# Table of formation energy, minimum direct gap and mean nearest-neighbour distance for crystals that contain tellurium

None of the values in this table are measured. The formation energy, minimum direct gap and mean nearest-neighbour distance of these 13 crystals that contain tellurium come from r2SCAN+D4 calculations carried out in VASP. Do not confuse the mean atomic mass with the calculated values. It is taken from the formula.

| crystal | structure | formation energy (eV/atom) | minimum direct gap (eV) | mean atomic mass (u) | mean nearest-neighbour distance (Å) |
|---|---|---|---|---|---|
| Bi2Te3 | R-3m | -0.270 | 0.74 | 160.15 | 3.1027 |
| InBiTe3 | R3m | -0.320 | 1.12 | 141.32 | 3.0040 |
| Sb2Te3 | R-3m | -0.135 | 0.33 | 125.26 | 3.0346 |
| AgInTe2 | I-42d | -0.352 | 0.56 | 119.47 | 2.7873 |
| AgInTe2 | P-4m2 | -0.343 | 0.26 | 119.47 | 2.7805 |
| CsKTe | half-Heusler | -1.171 | 2.58 | 99.87 | 3.7276 |
| GaTe | R3m | -0.418 | 1.11 | 98.66 | 2.5476 |
| MgCd2Te2Se | Cm | -0.787 | 1.57 | 97.22 | 2.6692 |
| Ga2TeSe | P6_3mc | -0.519 | 0.87 | 86.50 | 2.4978 |
| MgTe | wurtzite | -1.060 | 3.21 | 75.95 | 2.7861 |
| Ga4TeSeS2 | P3m1 | -0.627 | 0.87 | 68.70 | 2.4279 |
| Al2TeSe | P6_3mc | -0.596 | 1.86 | 65.13 | 2.5465 |
| BaLiLaTeO6 | F-43m | -2.614 | 4.04 | 50.68 | 2.1106 |

The highest formation energy in the table belongs to Sb2Te3, at -0.135 eV/atom, and the lowest to BaLiLaTeO6, at -2.614 eV/atom. As a rule, the crystals with a larger minimum direct gap have a lower formation energy, though the rule is not strict. InBiTe3 and Ga2TeSe run against this: InBiTe3 has the larger minimum direct gap (1.12 eV against 0.87 eV), yet its formation energy is higher (-0.320 eV/atom against -0.519 eV/atom).